For 15 crystals that contain aluminium, the formation energy, minimum optical phonon frequency and maximum zone-centre phonon frequency without LO shift below were calculated with PBEsol using VASP 6.6.1.

```
crystal        structure  formation energy (eV/atom)  min. optical phonon at Γ (cm⁻¹)  max. phonon at Γ, no LO shift (cm⁻¹)
AlInCdO4             R3m                      -1.960                             68.7                                   672
YSc2AlN4            P2/m                      -1.681                            -89.0                                   686
AlN             P6_3/mmc                      -1.429                            271.0                                   688
Al3Rh2Ir            C2/m                      -1.046                            117.6                                   359
LiAlPtSn           F-43m                      -0.555                            118.5                                   335
AlAgSe2             P3m1                      -0.528                             52.5                                   360
Al2CuRh             P2/m                      -0.457                            121.5                                   382
Al2Ga3InP6         P-4m2                      -0.411                             59.5                                   457
Al3BAs2P2             Pm                      -0.288                             76.3                                   650
LiAlSi      half-Heusler                      -0.215                            348.7                                   372
Al2GaSb2As          P3m1                      -0.151                             43.9                                   354
AlSb3As3P             Pm                      -0.004                             48.4                                   281
Al2CdCu            P-3m1                       0.032                             84.4                                   285
Al3Sn               Cmmm                       0.138                             43.4                                   254
AlGaBi2           P4/mmm                       0.168                            -43.2                                   145
```

The formation energy is highest for AlGaBi2 and lowest for AlInCdO4, at 0.168 eV/atom and -1.960 eV/atom. Formation energy and maximum zone-centre phonon frequency without LO shift tend to run opposite ways: a higher formation energy mostly means a lower maximum zone-centre phonon frequency without LO shift. Al3BAs2P2 and Al3Rh2Ir run against the tendency. Al3BAs2P2 has the higher formation energy, -0.288 eV/atom against -1.046 eV/atom, yet the higher maximum zone-centre phonon frequency without LO shift, 650 cm⁻¹ against 359 cm⁻¹. Another exception concerns LiAlSi, whose formation energy of -0.215 eV/atom is higher than the -0.555 eV/atom of LiAlPtSn, but whose maximum zone-centre phonon frequency without LO shift of 372 cm⁻¹ is higher than the 335 cm⁻¹ of LiAlPtSn.

Where a frequency in the table is negative, the mode is imaginary and the structure as given is not stable.